**Crystals of space group Cmc2_1, with calculated mean nearest-neighbour distance, effective electron mass and band gap**

This table lists the mean nearest-neighbour distance, effective electron mass and band gap of 11 crystals of space group Cmc2_1. All values were calculated with r2SCAN+rVV10 in the unnamed code.

| crystal | mean nearest-neighbour distance (Å) | electron mass (mₑ) | band gap (eV) |
|---|---|---|---|
| BaZnF4 | 2.10 | 0.5 | 5.4 |
| SrZnF4 | 2.06 | 0.5 | 5.1 |
| SnPbO2 | 2.14 | 0.3 | 1.8 |
| Al2GaAs3 | 2.45 | 0.3 | 1.6 |
| ZnPbF4 | 2.07 | 0.8 | 5.0 |
| NbAlO4 | 1.82 | 2.3 | 3.4 |
| CrH2O2 | 1.18 | 0.6 | 1.2 |
| Hf2GeN2O3 | 1.97 | 1.1 | 2.5 |
| Cu2GeSe2S | 2.29 | 0.1 | 0.3 |
| ScInTe3 | 2.81 | 0.5 | 0.7 |
| GaInSeS2 | 2.35 | 0.2 | 1.9 |

The effective electron mass and the mean nearest-neighbour distance mostly move in opposite directions: a larger effective electron mass usually comes with a smaller mean nearest-neighbour distance. ScInTe3 and Cu2GeSe2S are an example where the tendency fails: the effective electron mass of ScInTe3 is larger (0.5 mₑ against 0.1 mₑ), and still its mean nearest-neighbour distance, 2.81 Å, is larger than the 2.29 Å found for Cu2GeSe2S. A further exception is Hf2GeN2O3. Its effective electron mass is larger than that of CrH2O2 (1.1 mₑ against 0.6 mₑ), but its mean nearest-neighbour distance is larger (1.97 Å against 1.18 Å).